Formation energy and minimum direct gap of crystals of three elements

For 16 crystals of three elements, I ran PBE calculations in SIESTA 5.4.2 and collected the formation energy and minimum direct gap in the table below.

```
crystal	structure	formation energy (eV/atom)	minimum direct gap (eV)
CaWO4	I4_1/a	-2.73	3.96
NaNbO3	Cmcm	-2.57	1.66
Zr3HfO8	I-42m	-3.48	4.11
Zn3HgSe4	P3m1	-0.56	0.39
Ca2Ga2O5	Ima2	-2.43	2.16
ZnSiO3	Pmn2_1	-1.97	2.70
GaIn2N3	Cc	-0.19	0.18
MgZn3O4	Amm2	-1.74	1.43
Sc2CdS4	I-42d	-1.64	1.25
Sc5GaN6	P-6m2	-1.73	1.41
Zr3Si3N8	R-3m	-1.15	1.51
In8AsP7	Cm	-0.23	0.37
Mg3Te2Se	P-6m2	-0.90	1.06
Ag3SbSe3	R3c	-0.11	1.06
Mg4CdS5	R3m	-1.29	2.37
Ge5SnN8	Pm	0.05	1.06
```

- Zr3HfO8 sits at the low end with a formation energy of -3.48 eV/atom, and Ge5SnN8 at the high end with 0.05 eV/atom.
- The minimum direct gap and the formation energy tend to move in opposite directions in this table.
- Compare Mg4CdS5 with MgZn3O4: at 2.37 eV against 1.43 eV, the minimum direct gap of Mg4CdS5 is larger, while its formation energy of -1.29 eV/atom is higher than the -1.74 eV/atom of MgZn3O4.
- Averaged over the 6 entries that contain oxygen, the formation energy is -2.49 eV/atom. The remaining crystals average -0.78 eV/atom.